# Computed maximum gap near the Fermi level and maximum atomic spin moment, point defects in crystals that contain silicon

Calculations with HSE06@PBE in GPAW 26.7.0 gave the maximum gap near the Fermi level and maximum atomic spin moment shown below for 15 point defects in crystals that contain silicon. Before these calculations, all structures had been relaxed with PBEsol.

```
crystal    crystal structure                                               defect  max. gap near the Fermi level (eV)  max. spin moment of an atom (μB)
Y2Si2O7               P2_1/c                                               25% Zr                                 5.3                             0.582
SiO2                    Ima2                                              6.25% N                                 3.6                             0.280
SiGeO4                  P2_1                     F interstitial, cell of 25 atoms                                 3.2                             0.375
Si2CO6                    C2                                               25% Sb                                 3.1                             0.205
Si5GeN8                   Pm                                              6.25% C                                 3.1                             0.224
Si2GeO6                   C2                                              16.7% N                                 2.8                             0.296
Si3GeO8                  P-4           Si vacancy (site 1 of 2), cell of 23 atoms                                 2.7                             0.566
Si3N4                   P31c                     N interstitial, cell of 29 atoms                                 2.5                             0.188
Mg2SiGeN4               P2_1                            C-doped, cell of 32 atoms                                 2.5                             0.220
Si3Ge3N8                 P-6                         Ge vacancy, cell of 41 atoms                                 2.4                             0.344
GeSiC2                  P3m1                     H interstitial, cell of 37 atoms                                 2.1                             0.143
SiGeN2O                   Cm  N vacancy (next to 2 Ge and 1 Si), cell of 29 atoms                                 1.9                             0.120
HfSi2SnO8              I-4m2                           Sb-doped, cell of 36 atoms                                 1.8                             0.193
Hf3Si3N8                  R3                           In-doped, cell of 28 atoms                                 1.8                             0.197
CsRbSiAs2               Ima2                           Sn-doped, cell of 30 atoms                                 0.8                             0.162
```

As a rule, the maximum gap near the Fermi level is larger for the crystals whose maximum atomic spin moment is larger. The tendency does not hold for the Ge vacancy in Si3Ge3N8 and Si2CO6 with 25% Sb. Although the Ge vacancy in Si3Ge3N8 has the larger maximum atomic spin moment, 0.344 μB against 0.205 μB, its maximum gap near the Fermi level of 2.4 eV is smaller than the 3.1 eV of Si2CO6 with 25% Sb. Y2Si2O7 with 25% Zr has the largest maximum atomic spin moment in the table, 0.582 μB, and the N vacancy in SiGeN2O the smallest, 0.120 μB.